# Survey of crystals that contain indium with respect to elastic constant C12, Young's modulus and density

For 10 crystals that contain indium, the elastic constant C12, Young's modulus and density were calculated with RPBE using SIESTA. The results are collected in the following table.

| crystal | structure | C12 (GPa) | Young's modulus (GPa) | density (g/cm³) |
|---|---|---|---|---|
| ScInO3 | R32 | 127.4 | 164.3 | 5.3 |
| In2O3 | R-3c | 116.0 | 145.0 | 6.6 |
| In4AsN3 | P-43m | 66.0 | 94.0 | 6.0 |
| GaInCu2O4 | P-3m1 | 65.6 | 88.3 | 5.8 |
| Sc3InN4 | P4/mmm | 47.6 | 293.1 | 5.2 |
| In4AsP3 | P-43m | 39.6 | 74.1 | 4.6 |
| AlGaInP3 | P3m1 | 39.2 | 100.7 | 3.6 |
| InAs | Pa-3 | 27.8 | 60.2 | 5.5 |
| In4Sb3As | P-43m | 27.1 | 49.1 | 5.2 |
| Sr3In | Fm-3m | 15.7 | 19.9 | 3.7 |

As a rule, the crystals whose elastic constant C12 is higher are also those whose density is higher. The tendency is not without exceptions. The tendency does not hold for Sc3InN4 and InAs: with 47.6 GPa the elastic constant C12 of Sc3InN4 is higher than the 27.8 GPa of InAs, while the density of Sc3InN4, 5.2 g/cm³, is lower than that of InAs, 5.5 g/cm³. For the 3 crystals that contain oxygen, the density averages 5.9 g/cm³. The corresponding figure for the other crystals is 4.8 g/cm³.